Below are the transverse speed of sound, c-axis phonon-limited resistivity at 300 K and c-axis Drude plasma energy of 6 crystals that contain antimony. All values were calculated with PBEsol, using the unnamed plane-wave code.

\begin{tabular}{lrrrr}
\hline
crystal & structure & transverse speed of sound (km/s) & c-axis phonon-limited resistivity at 300 K (μΩ cm) & c-axis Drude plasma energy (eV) \\
\hline
AuPdSnSb & P3m1 & 1.7 & 20.52 & 5.5 \\
AgPdSnSb & P3m1 & 1.7 & 21.41 & 5.1 \\
InAuPdSb & P3m1 & 1.7 & 22.31 & 5.1 \\
Lu3Sb2S & P-3m1 & 2.2 & 55.87 & 2.6 \\
Y3Sb2S & P-3m1 & 2.7 & 56.69 & 2.5 \\
Zr2AlSb3 & P-4m2 & 3.1 & 136.50 & 1.6 \\
\hline
\end{tabular}

The transverse speed of sound tends to fall as the c-axis Drude plasma energy rises. Of the crystals in the table, 3 contain palladium. Their mean transverse speed of sound is 1.7 km/s, against 2.7 km/s for the remaining ones.